Below are calculated values of maximum zone-centre phonon frequency without LO shift, longitudinal speed of sound and elastic constant C11 for 8 crystals that contain lithium. The calculations used PET-OMat-S in UPET. The mean atomic mass needs no calculation. The formula fixes it.

\begin{tabular}{lrrrr}
\hline
crystal & mean atomic mass (u) & max. phonon at Γ, no LO shift (cm⁻¹) & longitudinal speed of sound (km/s) & C11 (GPa) \\
\hline
Li2NiCuO4 (I-4m2) & 25 & 552.08 & 6.83 & 246.83 \\
LiCdN (half-Heusler) & 44 & 314.59 & 4.83 & 194.32 \\
LiCo2O4 (spinel) & 27 & 610.58 & 6.42 & 179.11 \\
LiGd2ZnIn2 (P-6m2) & 103 & 374.10 & 3.36 & 97.24 \\
LiAlCo4Se8 (F-43m) & 64 & 325.62 & 4.35 & 95.07 \\
LiPb (CsCl type) & 107 & 241.31 & 2.73 & 65.70 \\
Li6ScPb (R-3m) & 37 & 344.28 & 3.32 & 47.39 \\
LiInTe2 (I-42d) & 94 & 293.04 & 2.74 & 28.24 \\
\hline
\end{tabular}

Li2NiCuO4 has the highest longitudinal speed of sound in the table, at 6.83 km/s. LiPb has the lowest, at 2.73 km/s. Crystals with a higher elastic constant C11 mostly have a higher longitudinal speed of sound as well. The tendency has exceptions. LiCdN has a higher elastic constant C11 than LiCo2O4, at 194.32 GPa against 179.11 GPa. Yet its longitudinal speed of sound is lower, at 4.83 km/s against 6.42 km/s.

Calculations of this kind do not show whether all of these crystals can be made. Some exist only on paper.